### Minimum direct gaps across crystals that contain hafnium

For 16 crystals that contain hafnium, I ran PBE calculations in SIESTA 5.4.2 and collected the minimum direct gaps in the table below. The crystal structures were relaxed with PBEsol beforehand, and these calculations use those geometries. Unlike the other columns, the mean atomic mass comes from the formula, not from the calculations. These results do not establish that all the crystals can be made, and some of them have only been described on paper.

```
crystal     structure  minimum direct gap (eV)  mean atomic mass (u)
ZrHf2TiO8       P-4m2                     2.35                 52.01
ZrHfTi2O8        C222                     2.24                 41.12
HfO2           rutile                     3.91                 70.16
Ca2ZrHfO6      P4/mmm                     3.73                 44.59
Sr2HfTiO6      P4/mmm                     2.56                 49.76
Ca2HfSnO6      P4/mmm                     3.17                 47.34
HfTiO4           C2/m                     3.00                 48.39
BaHf2PbO6        Amm2                     3.93                 79.75
ZrHf2GeO8        Amm2                     2.61                 54.07
ZrHf2GeO8         R3m                     2.33                 54.07
HfSnO4       P2_12_12                     3.01                 60.20
Zr3HfO8         P-42m                     4.18                 48.35
Zr2HfPb3O9       Cmmm                     2.45                 75.10
Sr3HfTiO7        I4mm                     2.15                 50.10
HfSiC2             Cm                     0.77                 57.65
ZrHf2O6        I4/mmm                     3.69                 60.47
```

Zr3HfO8 has the largest minimum direct gap in the table at 4.18 eV, and HfSiC2 the smallest minimum direct gap at 0.77 eV. In this table the mean atomic mass and the minimum direct gap show no clear relation.